### Computed change in volume per atom and substitution energy of point defects in crystals that contain sulfur

Values of change in volume per atom and substitution energy were calculated for 8 point defects in crystals that contain sulfur using rVV10 in the unnamed plane-wave code and are tabulated here.

```
crystal    crystal structure                      defect  change in volume (%)  substitution energy (eV)
WS2                 P6_3/mmc  Lu-doped, cell of 24 atoms                 3.283                      0.58
Sb2AsS2                 C2/m  Pb-doped, cell of 30 atoms                 1.881                      0.90
TiMoSe2S2               P3m1  Br-doped, cell of 24 atoms                 1.598                     -0.17
Sb2S3                   Pnma  Br-doped, cell of 40 atoms                 1.429                      0.00
HfS2               CdI2 type  Er-doped, cell of 27 atoms                 0.414                      0.34
Ga8Se5S3                P3m1  Zn-doped, cell of 48 atoms                -0.664                      0.42
Ge8Se7S                   Pm  As-doped, cell of 32 atoms                -0.768                      1.31
SnS2                  P6_3mc  Ca-doped, cell of 24 atoms                -0.999                     -0.64
```

Lu-doped WS2 shows the largest change in volume per atom in the table (3.283 %). The smallest change in volume per atom belongs to Ca-doped SnS2 (-0.999 %). Knowing the substitution energy of a crystal here says little about its change in volume per atom.

Only neutral defects are considered, and atoms are exchanged with the pure elements in the energies given.